The minimum optical phonon frequency, lattice parameter a and Debye temperature of 6 crystals of space group Pnc2 that contain oxygen were determined by MACE-MPA-0 calculations in MACE and are presented below.

```
crystal,min. optical phonon at Γ (cm⁻¹),a (Å),elastic Debye temperature (K)
Y2TaNbO8,13.07,5.2275,413
TiNbO4,38.25,5.0649,475
Sc2TaNbO8,72.23,5.0618,592
Ti2TaNbO8,35.19,4.9638,521
SnSiO4,141.71,4.8431,482
TaNbAl2O8,82.64,4.8126,640
```

The Debye temperature generally runs counter to the lattice parameter a, being lower in crystals whose lattice parameter a is larger. One departure from the trend concerns Sc2TaNbO8 and SnSiO4: the lattice parameter a of Sc2TaNbO8 is larger (5.0618 Å versus 4.8431 Å), yet its Debye temperature (592 K) is higher than that of SnSiO4 (482 K).